**Computed minimum direct gap, electron affinity and ionisation energy across films that contain oxygen**

The table below lists minimum direct gap, electron affinity and ionisation energy for 10 films that contain oxygen, all calculated with PBEsol+D3(BJ) in GPAW 26.7.0. For the structures themselves, a prior relaxation with PBEsol was used.

| crystal | crystal structure | film | minimum direct gap (eV) | electron affinity (eV) | ionisation energy (eV) |
|---|---|---|---|---|---|
| Sr2InPO6(110) | Fm-3m | 10.9 Å | 0.3 | 5.0 | 5.3 |
| Bi2TeO2(101) | I4/mmm | 7.6 Å | 1.2 | 3.1 | 4.1 |
| In2O3(0001) | R-3c | 4.9 Å | 1.2 | 4.4 | 5.7 |
| GaInO3(10-10) | P6_3/mmc | 8.6 Å | 1.3 | 5.1 | 6.2 |
| SnO2(100) | P4_2/mnm | 11.9 Å | 1.5 | 6.6 | 8.1 |
| MgZn3O4(11-20) | P3m1 | 6.5 Å | 1.8 | 4.2 | 6.0 |
| SnSiO4(100) | P-42_1m | 6.7 Å | 1.9 | 5.8 | 7.7 |
| Ga3InO6(100) | – | 12 Å, In at the surface | 2.1 | 4.6 | 6.7 |
| GeO2(100) | P4_12_12 | 5.0 Å | 3.6 | 4.8 | 8.4 |
| SiO2(0001) | P3_221 | 7.3 Å | 3.8 | 4.5 | 8.3 |

SiO2(0001) has the largest minimum direct gap here (3.8 eV), and Sr2InPO6(110) the smallest (0.3 eV). There is a tendency for ionisation energy and minimum direct gap to rise together: where the ionisation energy is higher, the minimum direct gap is usually larger too. Not every crystal follows the trend. For SnO2(100) the ionisation energy is 8.1 eV, higher than the 6.7 eV of Ga3InO6(100), and still its minimum direct gap (1.5 eV) is smaller than that of Ga3InO6(100) (2.1 eV). Mean minimum direct gap: 1.2 eV for the 4 crystals that contain indium, 2.3 eV for all the others.